The following table contains calculated values: the work function and density of states at the Fermi level of 6 films with (001) faces, obtained with PBEsol in Quantum ESPRESSO 7.5.

```json
[
  {"crystal": "CoB(001)", "crystal structure": "Pnma", "film": "7.8 Å", "work function (eV)": 5.20, "DOS at the Fermi level (states/eV per atom)": 0.64},
  {"crystal": "PdSi(001)", "crystal structure": "Pnma", "film": "9.1 Å", "work function (eV)": 4.75, "DOS at the Fermi level (states/eV per atom)": 0.53},
  {"crystal": "TiCu(001)", "crystal structure": "P4/nmm", "film": "17.5 Å", "work function (eV)": 4.26, "DOS at the Fermi level (states/eV per atom)": 1.01},
  {"crystal": "TaSiGe(001)", "crystal structure": "–", "film": "8 Å, Ge at the surface", "work function (eV)": 4.15, "DOS at the Fermi level (states/eV per atom)": 0.61},
  {"crystal": "TaAlSi(001)", "crystal structure": "–", "film": "8 Å, Al at the surface", "work function (eV)": 3.24, "DOS at the Fermi level (states/eV per atom)": 0.27},
  {"crystal": "BaSi(001)", "crystal structure": "Cmcm", "film": "16.4 Å", "work function (eV)": 2.47, "DOS at the Fermi level (states/eV per atom)": 0.41}
]
```

The highest density of states at the Fermi level is found for TiCu(001) and the lowest for TaAlSi(001). On the whole, the crystals with the larger work function are also those with the higher density of states at the Fermi level. CoB(001) and TiCu(001) form an exception: with work function values of 5.20 eV and 4.26 eV, the density of states at the Fermi level of CoB(001) (0.64 states/eV per atom) is lower than that of TiCu(001) (1.01 states/eV per atom).